The table lists bulk modulus, density, mean nearest-neighbour distance and transverse speed of sound for 12 crystals that contain sulfur. We compute all values with r2SCAN in VASP.

| crystal | structure | bulk modulus (GPa) | density (g/cm³) | mean nearest-neighbour distance (Å) | transverse speed of sound (km/s) |
|---|---|---|---|---|---|
| W2S5O | I4/mmm | 117.13 | 4.921 | 2.18 | 3.1 |
| WS3 | ReO3 type | 103.22 | 4.604 | 2.33 | 3.1 |
| PdS | wurtzite | 88.80 | 6.030 | 2.33 | 1.1 |
| MgS | NiAs type | 80.58 | 2.661 | 2.60 | 4.3 |
| InCuSeS | Pmm2 | 68.06 | 5.261 | 2.39 | 2.2 |
| MgS2 | C2/m | 64.20 | 2.401 | 2.25 | 3.0 |
| Cd3HgSeS3 | P3m1 | 58.54 | 5.591 | 2.57 | 1.7 |
| Sn3PbSe2S2 | P4/mmm | 56.31 | 6.153 | 2.98 | 2.2 |
| TlAgS2 | I-42d | 54.01 | 6.084 | 2.55 | 1.5 |
| TiS2 | Fd-3m | 53.66 | 3.151 | 2.43 | 3.3 |
| Hg4Te3S | Pmm2 | 42.84 | 7.649 | 2.72 | 1.3 |
| Ga4Te2SeS3 | Cm | 29.55 | 4.401 | 2.37 | 2.2 |

For the transverse speed of sound, MgS leads the table with 4.3 km/s, and PdS comes last with 1.1 km/s. The density and the transverse speed of sound tend to move in opposite directions: a higher density usually comes with a lower transverse speed of sound. W2S5O and Ga4Te2SeS3 do not fit the tendency. With the higher density (4.921 g/cm³ against 4.401 g/cm³), W2S5O still has the higher transverse speed of sound (3.1 km/s against 2.2 km/s).